### Distance to the site's neighbours, change in volume per atom and gap between filled and empty levels across a set of bismuth-doped crystals that contain nitrogen

We have now calculated the distance to the site's neighbours, change in volume per atom and gap between filled and empty levels for 8 bismuth-doped crystals that contain nitrogen, using r2SCAN in the unnamed plane-wave code, and the results are collected in the table.

```
crystal     crystal structure                      defect  mean distance to neighbours (Å)  change in volume (%)  gap between filled and empty levels (eV)
Si3Ge2SnN8                 Pm  Bi-doped, cell of 28 atoms                            2.151                  6.26                                       0.0
SiN2                     Pa-3  Bi-doped, cell of 48 atoms                            2.189                  4.84                                       0.3
AgCSN                    Pnnm  Bi-doped, cell of 32 atoms                            2.231                  3.40                                       0.0
Hf3N4                   I-43d  Bi-doped, cell of 28 atoms                            2.449                  3.12                                       0.0
CuBC4N4                 P-43m  Bi-doped, cell of 40 atoms                            2.447                  3.12                                       1.3
BeSiN2                 Pna2_1  Bi-doped, cell of 64 atoms                            2.131                  2.82                                       0.7
SiGe2Sn3N8                 Pm  Bi-doped, cell of 42 atoms                            2.182                  1.31                                       0.2
SiGeSnN4                   Pm  Bi-doped, cell of 28 atoms                            2.136                  0.50                                       0.0
```

Knowing the gap between filled and empty levels of a crystal in this table tells us little about its change in volume per atom.